## Calculated formation energy, mean nearest-neighbour distance and density of states near the Fermi level of crystals of space group P-43m

This data set lists the formation energy, mean nearest-neighbour distance and density of states near the Fermi level of 12 crystals of space group P-43m. All values were calculated with PBEsol in VASP.

```
crystal    formation energy (eV/atom)  mean nearest-neighbour distance (Å)  DOS within 0.2 eV of the Fermi level (states/eV per atom)
SiGe4Sn3                       0.0533                                2.517                                                       0.03
MnInF4                        −1.9960                                1.979                                                       0.21
Cu3AsSe4                      −0.1265                                2.377                                                       0.40
Mg3Cu3P4                      −0.2052                                2.397                                                       0.51
Mg4MoN4                       −0.2644                                2.079                                                       0.57
MgIn4P4O                       0.0739                                2.337                                                       0.59
Nb2Cd3P4                      −0.0078                                2.488                                                       0.66
Cu4SnN4                        0.6503                                2.020                                                       0.70
Nb2Cd3As4                      0.0908                                2.563                                                       0.70
Nb2Cd3Sb4                      0.2964                                2.721                                                       0.76
Ti4Ge3C                        0.2493                                2.172                                                       0.81
Nb2Cd3Bi4                      0.5204                                2.784                                                       0.81
```

On the whole, formation energy and density of states near the Fermi level rise together: where the formation energy is higher, the density of states near the Fermi level tends to be higher as well. The trend does not hold for SiGe4Sn3 and Mg4MoN4. Although SiGe4Sn3 has the higher formation energy of the two (0.0533 eV/atom versus −0.2644 eV/atom), its density of states near the Fermi level of 0.03 states/eV per atom is lower than that of Mg4MoN4 (0.57 states/eV per atom).